# Volume per atom, effective electron mass and maximum zone-centre phonon frequency without LO shift of crystals that contain carbon

For 9 crystals that contain carbon, the volume per atom, effective electron mass and maximum zone-centre phonon frequency without LO shift were calculated with HSE06+D3 using VASP, and the results are collected in the table.

| crystal | structure | volume per atom (Å³) | electron mass (mₑ) | max. phonon at Γ, no LO shift (cm⁻¹) |
|---|---|---|---|---|
| H4CN2O | P-42_1m | 8.873 | 0.783 | 3640.4 |
| CO2 | P4_2/mnm | 15.157 | 0.707 | 2431.3 |
| CO2 | Pa-3 | 15.250 | 0.705 | 2454.9 |
| CO2 | Pnma | 15.290 | 0.734 | 2479.1 |
| AuCN | P6mm | 18.445 | 0.274 | 2362.3 |
| AgCN | P6mm | 20.071 | 0.442 | 2345.9 |
| CSO | R3m | 22.889 | 1.473 | 2102.5 |
| CS2 | P4_2/mnm | 30.910 | 1.533 | 1553.0 |
| Te2C | Pnma | 38.075 | 0.880 | 1137.9 |

In this set, the volume per atom was largest for Te2C, with 38.075 Å³, and smallest for H4CN2O, with 8.873 Å³. A larger volume per atom tended to go with a lower maximum zone-centre phonon frequency without LO shift in this set. The tendency did not hold for CO2 (Pnma) and CO2 (P4_2/mnm). Although the volume per atom of CO2 (Pnma) was larger (15.290 Å³, compared with 15.157 Å³), its maximum zone-centre phonon frequency without LO shift came out higher (2479.1 cm⁻¹, compared with 2431.3 cm⁻¹). Averaged over the 5 crystals that contain oxygen, the volume per atom was 15.492 Å³. For the other crystals, the mean was 26.875 Å³.